# Calculated mean nearest-neighbour distance, density, net spin moment per atom and formation energy for crystals that contain nickel

For 9 crystals that contain nickel we have calculated the mean nearest-neighbour distance, density, net spin moment per atom and formation energy with PBEsol, and the runs were done in VASP 6.6.1. The results are tabulated below.

| crystal | structure | mean nearest-neighbour distance (Å) | density (g/cm³) | net moment per atom (μB) | formation energy (eV/atom) |
|---|---|---|---|---|---|
| Al2CoNi | P3m1 | 2.417 | 5.669 | 0.31 | -0.117 |
| Ca2NiWO6 | Fm-3m | 2.077 | 6.011 | 0.20 | -2.313 |
| TiNi | I4/mmm | 2.478 | 6.788 | 0.01 | -0.376 |
| FeCo4Ni3 | P-4m2 | 2.434 | 9.266 | 1.37 | -0.020 |
| Ni3Cu4 | C2/m | 2.459 | 9.402 | 0.02 | 0.022 |
| Co5Ni | P2/m | 2.435 | 9.427 | 1.46 | 0.013 |
| InCo3NiCu3 | P-6m2 | 2.484 | 9.429 | 0.61 | 0.163 |
| FeNi6Pt | Cmcm | 2.469 | 11.212 | 0.85 | -0.061 |
| MnFeNi3Pt3 | P-4m2 | 2.591 | 14.253 | 1.19 | -0.187 |

Of the crystals listed, MnFeNi3Pt3 has the highest density, at 14.253 g/cm³, whilst Al2CoNi has the lowest, at 5.669 g/cm³. Where the mean nearest-neighbour distance is larger, the density is mostly higher as well, though not in every case. It does not hold for TiNi against Co5Ni: mean nearest-neighbour distance 2.478 Å against 2.435 Å, but density 6.788 g/cm³ against 9.427 g/cm³, so the density of TiNi is lower. Mean nearest-neighbour distance hardly separates Al2CoNi from FeCo4Ni3 (2.417 Å and 2.434 Å), whereas density does so clearly (5.669 g/cm³ and 9.266 g/cm³).